The following table contains formation energy and band gap for 9 crystals of space group C2/m that contain bromine. The values were calculated with VASP 6.6.1 at the PBE level. Band gaps calculated with PBE are usually smaller than measured ones. It cannot be concluded from calculations of this kind that all of these crystals can be made. Some exist only on paper.

```
crystal    formation energy (eV/atom)  band gap (eV)
Bi3Sb4Br3                     −0.1116           0.00
CdBiS2Br                      −0.5892           1.73
NaAg4Br5                      −0.6374           1.08
GePbBr4                       −0.7171           2.19
Bi4SbBrO4                     −0.8915           0.00
RbAuBr3                       −0.9546           0.71
MnH4Br2O2                     −0.9907           1.88
Li6Br3N                       −1.1374           2.35
Li2AgBr3                      −1.1928           2.57
```

For the 3 crystals that contain bismuth, the band gap averages 0.58 eV, whereas the remaining crystals average 1.80 eV. Where the band gap is larger, the formation energy is, as a rule, lower. This tendency is not followed by CdBiS2Br and Bi4SbBrO4. Although CdBiS2Br has the larger band gap (1.73 eV against 0.00 eV), its formation energy is higher (−0.5892 eV/atom against −0.8915 eV/atom).